# Density of states near the Fermi level and formation energy of crystals that contain nitrogen: calculated values

Below are 9 crystals that contain nitrogen. Their density of states near the Fermi level and formation energy were computed at the r2SCAN level with GPAW. The calculations do not produce the mean atomic mass. That value is fixed by the composition of each crystal.

| crystal | structure | DOS within 0.2 eV of the Fermi level (states/eV per atom) | mean atomic mass (u) | formation energy (eV/atom) |
|---|---|---|---|---|
| HfMoCN | I-4m2 | 0.450 | 75.11 | -0.82 |
| Zr5C2N3 | C2/m | 0.267 | 52.22 | -1.66 |
| Zr2HfTiN4 | C2/m | 0.366 | 58.10 | -1.91 |
| ZrHfAlN3 | P3m1 | 0.157 | 56.45 | -1.62 |
| HfTiNb2N4 | P2/m | 0.397 | 58.52 | -1.53 |
| Ti2SiN | R-3m | 0.641 | 34.46 | -1.18 |
| Ti2N | R-3m | 0.807 | 36.58 | -1.36 |
| TaAlCN | P3m1 | 0.443 | 58.49 | -0.64 |
| ScTaN2 | P6_3/mmc | 0.019 | 63.48 | -1.87 |

The formation energy ranges from -1.91 eV/atom for Zr2HfTiN4 to -0.64 eV/atom for TaAlCN. So TaAlCN has the highest value, and Zr2HfTiN4 has the lowest. A tendency appears when we sort by the formation energy. As the formation energy becomes higher, the density of states near the Fermi level mostly becomes higher. TaAlCN and Ti2N run against this tendency. Although TaAlCN has the higher formation energy (-0.64 eV/atom, compared with -1.36 eV/atom for Ti2N), its density of states near the Fermi level of 0.443 states/eV per atom is lower than the 0.807 states/eV per atom of Ti2N. Next, compare ZrHfAlN3 with Zr2HfTiN4. This comparison also goes against the tendency. The formation energy is -1.62 eV/atom for ZrHfAlN3 and -1.91 eV/atom for Zr2HfTiN4, so the formation energy of ZrHfAlN3 is higher. The density of states near the Fermi level is 0.157 states/eV per atom for ZrHfAlN3 and 0.366 states/eV per atom for Zr2HfTiN4. Thus the density of states near the Fermi level of ZrHfAlN3 is lower than that of Zr2HfTiN4. The mean formation energy depends on the group. It is -1.04 eV/atom for the 3 crystals that contain carbon. It is -1.58 eV/atom for those that do not.